Density of states near the Fermi level and maximum atomic spin moment calculated for films with (0001) faces

For 10 films with (0001) faces, the density of states near the Fermi level and maximum atomic spin moment were obtained from PBEsol calculations in FLEUR and are collected in the following table. The crystal structures had been relaxed beforehand with PBE.

```
crystal	crystal structure	film	DOS within 0.2 eV of the Fermi level (states/eV per atom)	max. spin moment of an atom (μB)
PdPtRh(0001)	–	14 Å, Pt at the surface	2.028	0.000
Ni(0001)	hcp	8.2 Å	2.074	0.693
Co3Mo(0001)	P6_3/mmc	8.2 Å	1.155	0.797
NiPtRh(0001)	–	14 Å, Ni at the surface	2.005	0.883
Co5Ag2(0001)	–	14 Å, Ag at the surface	0.769	1.668
Co3Cu2(0001)	–	10 Å, Cu at the surface	0.853	1.702
Co(0001)	P6_3/mmc	14.1 Å	0.899	1.763
Co3Ir2(0001)	–	10 Å, Ir at the surface	1.100	1.793
FeCo2(0001)	P-3m1	6.2 Å	1.143	2.534
FeCoPt(0001)	–	12 Å, Pt at the surface	0.762	2.730
```

The smallest maximum atomic spin moment is obtained for PdPtRh(0001), with 0.000 μB, and the largest for FeCoPt(0001), with 2.730 μB. A higher density of states near the Fermi level is generally accompanied by a smaller maximum atomic spin moment, although the trend is not strict. An exception is found for FeCo2(0001) and Co5Ag2(0001). The density of states near the Fermi level of FeCo2(0001) is higher (1.143 states/eV per atom against 0.769 states/eV per atom), yet its maximum atomic spin moment is larger (2.534 μB against 1.668 μB). A mean maximum atomic spin moment of 1.855 μB is obtained for the 7 crystals that contain cobalt, and one of 0.525 μB for the remaining crystals.